Crystals of space group P2/m compared by volume per atom and Debye temperature

This table gives calculated values of the volume per atom and Debye temperature for 10 crystals of space group P2/m, obtained with PET-MAD-S 1.6+D3(BJ) in UPET.

| crystal | volume per atom (Å³) | elastic Debye temperature (K) |
|---|---|---|
| ZrSi3O8 | 8.91 | 972.39 |
| YSc2Al3N6 | 10.78 | 851.05 |
| YSc2AlN4 | 11.42 | 785.73 |
| YSc2GaN4 | 11.69 | 691.82 |
| YSc2InN4 | 12.36 | 658.45 |
| ScAg2AsS4 | 18.97 | 264.56 |
| ScAg2SbS4 | 20.00 | 241.11 |
| ScAg2BiS4 | 20.54 | 222.16 |
| ZrHf3Sn4S16 | 23.00 | 280.69 |
| Zr3HfSn4S16 | 23.23 | 292.22 |

The Debye temperature ranges from 222.16 K for ScAg2BiS4 to 972.39 K for ZrSi3O8. Crystals with a higher Debye temperature tend to have a smaller volume per atom. Compare Zr3HfSn4S16 (Debye temperature 292.22 K, volume per atom 23.23 Å³) with ScAg2SbS4 (Debye temperature 241.11 K, volume per atom 20.00 Å³). The Debye temperature is higher for Zr3HfSn4S16, but the volume per atom is larger, contrary to the tendency. In the series ScAg2AsS4 264.56 K, ScAg2SbS4 241.11 K, ScAg2BiS4 222.16 K, one element is replaced at each step by the next element down its group, and the Debye temperature decreases every time. Averaged over the 5 crystals that contain sulfur, the Debye temperature is 260.15 K, compared with 791.89 K for the rest.